**Effective electron mass and effective hole mass of single layers that contain selenium: calculated values**

For 9 single layers that contain selenium I computed the effective electron mass and effective hole mass with GLLB-SC in GPAW. The table gives the results. All structures come from an earlier relaxation with r2SCAN.

```
crystal     electron mass (mₑ)  hole mass (mₑ)
Mo4TeSe4S3               0.503             0.6
ZrHf3Se5S3               0.385             0.2
AlSe                     0.369             0.8
W3SeS5                   0.303             1.9
In4TeSeS2                0.241             0.3
InSe                     0.204             4.0
In2TeSe                  0.198             0.3
GaSe                     0.170             2.8
Sn2TeSe                  0.140             0.1
```

The effective electron mass and the effective hole mass do not appear to be related in any clear way here. Averaged over the 4 crystals that contain tellurium, the effective hole mass is 0.3 mₑ, against 1.9 mₑ for the rest. At the top of the range in effective hole mass is InSe with 4.0 mₑ, at the bottom Sn2TeSe with 0.1 mₑ.